The table below lists the minimum direct gap, electron affinity and ionisation energy of 7 films that contain oxygen, all calculated with vdW-DF2 in SIESTA 5.4.2. The structures were not relaxed with the same method: that step was done earlier with PBE.

<table>
<tr><th>crystal</th><th>crystal structure</th><th>film</th><th>minimum direct gap (eV)</th><th>electron affinity (eV)</th><th>ionisation energy (eV)</th></tr>
<tr><td>TiGeO4(010)</td><td>Cmmm</td><td>9.8 Å</td><td>0.608</td><td>7.11</td><td>7.72</td></tr>
<tr><td>GeSnO4(010)</td><td>Cmmm</td><td>13.3 Å</td><td>0.653</td><td>7.02</td><td>7.65</td></tr>
<tr><td>MgTi2O5(001)</td><td>Cmcm</td><td>5.1 Å</td><td>2.957</td><td>3.45</td><td>6.12</td></tr>
<tr><td>BaSeO4(100)</td><td>Pnma</td><td>13.7 Å</td><td>3.364</td><td>2.43</td><td>5.76</td></tr>
<tr><td>LiNbO3(10-11)</td><td>R-3</td><td>8.7 Å</td><td>3.636</td><td>4.03</td><td>7.58</td></tr>
<tr><td>SiGeO4(110)</td><td>C222_1</td><td>15.2 Å</td><td>3.870</td><td>4.66</td><td>8.48</td></tr>
<tr><td>KCaCO3F(11-20)</td><td>P-6m2</td><td>5.2 Å</td><td>3.921</td><td>1.87</td><td>5.79</td></tr>
</table>

The largest minimum direct gap in the table is that of KCaCO3F(11-20), at 3.921 eV. At the other end stands TiGeO4(010), with 0.608 eV. Crystals with a larger minimum direct gap mostly have a smaller electron affinity. Check SiGeO4(110) and MgTi2O5(001) for yourself. SiGeO4(110) has the larger minimum direct gap (3.870 eV, against 2.957 eV for MgTi2O5(001)), yet its electron affinity (4.66 eV) is larger than that of MgTi2O5(001) (3.45 eV). If we separate the 3 crystals that contain germanium from the rest, the mean minimum direct gap is 1.710 eV for the first group and 3.470 eV for the second.